**Results for crystals of space group R-3m: Fermi velocity and density of states near the Fermi level**

The table lists the Fermi velocity and density of states near the Fermi level of 8 crystals of space group R-3m, calculated with LDA in SIESTA 5.4.2. Before these calculations, the structures were relaxed with r2SCAN. Only the mean atomic mass is taken directly from the formula.

| crystal | mean Fermi velocity (×10⁵ m/s) | DOS within 0.2 eV of the Fermi level (states/eV per atom) | mean atomic mass (u) |
|---|---|---|---|
| ZrVN2 | 4.32 | 0.50 | 42.55 |
| RuMoN2 | 4.65 | 0.71 | 56.26 |
| CoPtO2 | 5.22 | 0.22 | 71.50 |
| In2AsP | 7.43 | 0.53 | 83.88 |
| PdRu | 3.89 | 1.39 | 103.75 |
| Ag | 13.55 | 0.27 | 107.87 |
| PdPt | 3.36 | 1.94 | 150.75 |
| AuPd | 4.94 | 0.67 | 151.69 |

Where the density of states near the Fermi level is higher, the Fermi velocity is mostly lower. An exception is AuPd: its density of states near the Fermi level is higher than that of ZrVN2 (0.67 states/eV per atom against 0.50 states/eV per atom), yet its Fermi velocity is higher (4.94 ×10⁵ m/s against 4.32 ×10⁵ m/s). Averaged over the 3 crystals that contain palladium, the Fermi velocity is 4.06 ×10⁵ m/s, against 7.03 ×10⁵ m/s for the rest. No crystal in the table exceeds the Fermi velocity of Ag (13.55 ×10⁵ m/s), and none falls below that of PdPt (3.36 ×10⁵ m/s).